## Calculated band gap and density of crystals that contain chlorine

Calculations with vdW-DF-C09, run in SIESTA, provide the band gap and density of the 12 crystals that contain chlorine below. The formula of each crystal fixes its mean atomic mass, so this column is not a calculated result.

| crystal | structure | band gap (eV) | mean atomic mass (u) | density (g/cm³) |
|---|---|---|---|---|
| NiCl2 | R-3m | 0.8 | 43.2 | 3.8 |
| ZnCl2 | R-3m | 4.4 | 45.4 | 3.7 |
| CrClO | Pmmn | 0.5 | 34.5 | 3.7 |
| ZrCl3 | P-31m | 0.0 | 49.4 | 3.5 |
| TiCl3 | P-31m | 0.0 | 38.6 | 2.9 |
| CdSiAsCl | P3m1 | 0.0 | 62.7 | 4.1 |
| MgCl2 | Pnnm | 4.9 | 31.7 | 2.5 |
| AgSbCl4 | P-1 | 0.0 | 61.9 | 4.3 |
| SnCl3 | P-31m | 0.0 | 56.3 | 3.5 |
| HfCl3 | P-31m | 0.0 | 71.2 | 5.2 |
| CrCl3 | R-3 | 1.6 | 39.6 | 3.1 |
| AgCl | rock salt | 1.0 | 71.7 | 5.8 |

A higher mean atomic mass generally goes along with a higher density in this table, although the trend is not strict. Against the trend, the density of SnCl3 is lower than that of NiCl2, 3.5 g/cm³ against 3.8 g/cm³, although its mean atomic mass is higher, 56.3 u against 43.2 u.

Although the atoms of SnCl3 are heavier, SnCl3 is the less dense of the two, because its atoms take up more room: 26.64 Å³ per atom against 18.72 Å³ for NiCl2. Likewise, ZrCl3 has a higher mean atomic mass than CrClO (49.4 u against 34.5 u) and still a lower density (3.5 g/cm³ against 3.7 g/cm³). The volume per atom explains why ZrCl3 is less dense than CrClO despite its heavier atoms. It is 23.40 Å³ for ZrCl3 and 15.39 Å³ for CrClO.